**Calculated work function, mean nearest-neighbour distance and band gap in films that contain arsenic**

Calculated work function, mean nearest-neighbour distance and band gap are given here for 14 films that contain arsenic. The method is PBEsol, and the program is VASP.

```
crystal           crystal structure                     film  work function (eV)  mean nearest-neighbour distance (Å)  band gap (eV)
Al2GaSb2As(010)                Imm2                    6.4 Å                 4.9                                 2.55            0.0
AsP(11-20)                      R3m                   16.3 Å                 4.9                                 2.35            0.0
Co2Ni3As10(001)                   –   9 Å, Co at the surface                 4.8                                 2.26            0.0
B7As5N2(110)                      –   12 Å, N at the surface                 4.8                                 1.87            0.0
Nb2AsP(100)                    Imm2                    5.0 Å                 4.6                                 2.47            0.0
AlNi2As(010)                 Pmc2_1                    5.6 Å                 4.6                                 2.32            0.0
Nb3Si3GeAs2(100)                  –  10 Å, Ge at the surface                 4.6                                 2.57            0.0
AlSn2As3(110)                     –  12 Å, Al at the surface                 4.6                                 2.65            0.0
BaNi2As2(100)                I4/mmm                    4.1 Å                 4.5                                 2.43            0.0
SnAs(001)                 rock salt                   14.3 Å                 4.3                                 2.78            0.0
BaRu2BiAs(101)                    –   8 Å, Bi at the surface                 4.2                                 2.62            0.0
In2WMoAs2(100)                 C2/m                   14.0 Å                 4.2                                 2.66            0.0
SrPd2As2(100)                I4/mmm                    6.5 Å                 3.9                                 2.61            0.0
BaPd2As2(100)                I4/mmm                    6.7 Å                 3.7                                 2.64            0.0
```

Of the crystals in the table, SnAs(001) has the largest mean nearest-neighbour distance, at 2.78 Å. The smallest mean nearest-neighbour distance belongs to B7As5N2(110), at 1.87 Å. A larger work function mostly goes with a smaller mean nearest-neighbour distance. This is a tendency, not a strict rule. Compare Al2GaSb2As(010) with AlNi2As(010). The work function of Al2GaSb2As(010) is larger: 4.9 eV against 4.6 eV. The mean nearest-neighbour distance of Al2GaSb2As(010) is larger: 2.55 Å against 2.32 Å.